### Table of maximum atomic spin moment and defect formation energy for point defects in crystals that contain oxygen

The maximum atomic spin moment and defect formation energy below were calculated for 7 point defects in crystals that contain oxygen with PBEsol, using Quantum ESPRESSO.

```
crystal	crystal structure	defect	max. spin moment of an atom (μB)	defect formation energy (eV)
CrO2	P4_2/mnm	O vacancy, cell of 23 atoms	1.8	3.4
TaNb2VO8	Cmm2	O vacancy (site 2 of 4), cell of 23 atoms	1.5	6.0
NaNbO3	R-3	Nb vacancy, cell of 39 atoms	0.8	17.5
TiO2	P2_1/c	Ti vacancy, cell of 23 atoms	0.7	15.0
Mg3Al2O6	R3m	Al vacancy (6-fold site), cell of 43 atoms	0.4	10.8
LiInO2	I4_1/amd	Li-on-In antisite, +1.2% biaxial strain in the (001) plane, cell of 32 atoms	0.2	3.1
Li3VO4	Pmn2_1	Li vacancy (site 1 of 2), cell of 31 atoms	0.1	5.5
```

The Nb vacancy in NaNbO3 tops the table in defect formation energy with 17.5 eV, while the Li-on-In antisite in LiInO2 is at the bottom with 3.1 eV. There is no clear link between maximum atomic spin moment and defect formation energy here.

The defects are neutral, and their energies are for atoms exchanged with the pure elements.